Using VASP and PBE+D3(BJ), we determined the elastic constant C11, transverse speed of sound and bulk modulus of 9 crystals that contain oxygen. The table summarizes these results.

```
crystal    structure  C11 (GPa)  transverse speed of sound (km/s)  bulk modulus (GPa)
SiO2          P3_221       78.6                               4.0                36.8
SrO        rock salt      180.3                               3.4                90.2
ZnO         wurtzite      193.3                               2.7               136.6
YAlO3           P3m1      262.5                               3.0                95.5
ZnO      zinc blende      159.5                               2.6               135.6
CuSnO2          I4mm      128.2                               2.0                87.6
YBiS2O        P4/nmm      154.2                               2.3                71.6
GeO2        P4_2/mnm      273.4                               4.6               215.9
Li2MgO2        P-3m1      248.6                               5.8               118.8
```

The bulk modulus ranged from 36.8 GPa for SiO2 to 215.9 GPa for GeO2. Across the table, the elastic constant C11 and the bulk modulus mostly increased together. One deviation concerned YAlO3 and ZnO (wurtzite). Although YAlO3 had the higher elastic constant C11, with 262.5 GPa against 193.3 GPa, its bulk modulus (95.5 GPa) was lower than that of ZnO (wurtzite) (136.6 GPa).